For 9 crystals that contain gallium, the Young's modulus, longitudinal speed of sound and elastic constant C11 were computed at the PET-OMat-S level with UPET. The table gives the results. The mean atomic mass is not a result of the calculations. It follows directly from the formula.

| crystal | Young's modulus (GPa) | mean atomic mass (u) | longitudinal speed of sound (km/s) | C11 (GPa) |
|---|---|---|---|---|
| Ga12Mo (Im-3) | 21 | 72 | 1.78 | 30 |
| GaIn3Bi4 (P-43m) | 34 | 156 | 2.69 | 42 |
| Ga2InSb3 (P3m1) | 56 | 103 | 3.59 | 72 |
| Ga2AsP (R-3m) | 80 | 61 | 4.61 | 125 |
| CrGaP (P-62m) | 122 | 51 | 5.67 | 217 |
| TiGaAu (half-Heusler) | 132 | 105 | 4.45 | 160 |
| Cr2Ga (I4/mmm) | 213 | 58 | 5.69 | 230 |
| Al3Ga4N7 (R3m) | 282 | 33 | 8.27 | 359 |
| ScAlGaN3 (I4mm) | 347 | 31 | 8.89 | 419 |

As the longitudinal speed of sound grows, the elastic constant C11 tends to grow with it, though not in every case. Compare Ga2AsP and TiGaAu: the longitudinal speed of sound is 4.61 km/s for Ga2AsP and 4.45 km/s for TiGaAu, while the elastic constant C11 is 125 GPa and 160 GPa. Against the tendency, the elastic constant C11 of Ga2AsP is lower. Of all entries, ScAlGaN3 has the highest elastic constant C11, 419 GPa, and Ga12Mo the lowest, 30 GPa.